## Calculated band gap, mean nearest-neighbour distance and electron affinity across films that contain selenium

The table lists the band gap, mean nearest-neighbour distance and electron affinity of 11 films that contain selenium, which we calculate with LDA in CP2K.

| crystal | crystal structure | film | band gap (eV) | mean nearest-neighbour distance (Å) | electron affinity (eV) |
|---|---|---|---|---|---|
| ZnSe(10-10) | wurtzite | 3.4 Å | 2.36 | 2.35 | 3.4 |
| Zn2TeSe(11-20) | P3m1 | 8.3 Å | 1.99 | 2.43 | 3.6 |
| ZnCdSe2(010) | Pmc2_1 | 7.2 Å | 1.58 | 2.46 | 4.1 |
| AlAgSe2(110) | I-42d | 6.3 Å | 1.23 | 2.39 | 4.7 |
| Bi2SeO2(101) | I4/mmm | 11.1 Å | 1.22 | 2.35 | 3.7 |
| Cd3TeSe2(10-10) | – | 11 Å, Te at the surface | 0.73 | 2.63 | 4.5 |
| Ge3TeSeS(010) | Cm | 9.9 Å | 0.68 | 2.49 | 4.2 |
| GeSnTeSe(11-20) | R3m | 8.3 Å | 0.60 | 2.66 | 4.3 |
| Ge2PbSe3(001) | – | 9 Å, Ge at the surface | 0.58 | 2.76 | 4.8 |
| Pb2SeS(11-20) | R3m | 6.3 Å | 0.45 | 2.64 | 4.2 |
| Pb4SeS3(10-10) | R-3m | 6.1 Å | 0.36 | 2.67 | 4.5 |

ZnSe(10-10) shows the largest band gap in the table (2.36 eV), while Pb4SeS3(10-10) shows the smallest (0.36 eV). Crystals with a larger mean nearest-neighbour distance mostly have a smaller band gap.

An exception is Zn2TeSe(11-20), whose mean nearest-neighbour distance of 2.43 Å is larger than that of Bi2SeO2(101) (2.35 Å), while its band gap, 1.99 eV, is larger than that of Bi2SeO2(101), 1.22 eV. For the 3 crystals that contain zinc, the mean band gap is 1.98 eV, while the remaining crystals average 0.73 eV.